**Band gaps of crystals that contain lithium**

Here you will find calculated values of the band gaps for 8 crystals that contain lithium. The calculations were done with mTASK in VASP. Structural relaxation was done beforehand with PBEsol, and the values here were calculated on those structures. The mean atomic mass needs no calculation. It is given by the formula of each crystal.

| crystal | structure | mean atomic mass (u) | band gap (eV) |
|---|---|---|---|
| Li2Mg2BiAs | P-4m2 | 58 | 1.75 |
| LiMgBi | half-Heusler | 80 | 2.13 |
| LiMgAs | half-Heusler | 35 | 2.66 |
| LiNbO3 | C2/m | 30 | 4.18 |
| LiO | P6_3/mmc | 11 | 4.24 |
| NaLiO2 | Cmcm | 15 | 4.28 |
| Li2ZnSiS4 | I-4 | 29 | 5.31 |
| Li6SeS2 | I4/mmm | 21 | 5.38 |

The band gap ranges from 1.75 eV for Li2Mg2BiAs to 5.38 eV for Li6SeS2. As a general tendency, the mean atomic mass is lower where the band gap is larger. Li2ZnSiS4 and LiO go against this tendency. The band gap of Li2ZnSiS4 (5.31 eV) is larger than that of LiO (4.24 eV), yet its mean atomic mass (29 u) is higher than the mean atomic mass of LiO (11 u).